**Computed densities: crystals of space group I4/m that contain oxygen**

The table lists the densities of 7 crystals of space group I4/m that contain oxygen, as calculated with SevenNet-0 in SevenNet. The mean atomic mass is not a calculated result but follows from the formula.

| crystal | density (g/cm³) | mean atomic mass (u) |
|---|---|---|
| PbTiO3 | 6.55 | 60.6 |
| Lu2YAlO6 | 7.69 | 56.2 |
| Sr2NbSnO6 | 5.80 | 48.3 |
| Ca2TaSbO6 | 5.67 | 47.9 |
| Sr2NiTeO6 | 5.92 | 45.8 |
| Sr2MnSnO6 | 5.83 | 44.5 |
| Mg2ZrHfO6 | 5.41 | 41.4 |

The highest density in the table is found for Lu2YAlO6 (7.69 g/cm³), the lowest for Mg2ZrHfO6 (5.41 g/cm³). When the crystals are compared by density, those with the higher values are mostly found to have a higher mean atomic mass too. This does not hold for every pair. Sr2NiTeO6 has a higher density than Sr2NbSnO6 (5.92 g/cm³ against 5.80 g/cm³), but a lower mean atomic mass (45.8 u against 48.3 u). Likewise, Sr2MnSnO6 is found to have a higher density than Ca2TaSbO6 (5.83 g/cm³ and 5.67 g/cm³, respectively), yet a mean atomic mass that is lower (44.5 u and 47.9 u). Not all of these crystals are necessarily possible to make. Calculations of this kind cannot show this, and some of the crystals exist only on paper.